For 6 crystals that contain lithium, the table gives the band gap, density and mean nearest-neighbour distance calculated with r2SCAN in the unnamed plane-wave code.

```
crystal,structure,band gap (eV),density (g/cm³),mean nearest-neighbour distance (Å)
Li4MgBi3,I4/mmm,0.0,6.2,3.167
Li2CuWMoO8,P1,1.0,5.8,1.856
LiTaS3,R3c,1.2,4.9,2.365
LiInSe2,Pna2_1,2.2,4.4,2.564
NaLi3H4,Pm-3m,4.1,1.0,2.136
Li3Al2GaO6,C2/m,6.2,4.0,1.961
```

The highest density in the table belongs to Li4MgBi3 (6.2 g/cm³), the lowest to NaLi3H4 (1.0 g/cm³). Density and band gap tend to move in opposite directions here: a larger band gap mostly comes with a lower density. Not every pair follows this. For Li3Al2GaO6, the band gap is larger than for NaLi3H4 (6.2 eV against 4.1 eV), but the density is higher (4.0 g/cm³ against 1.0 g/cm³).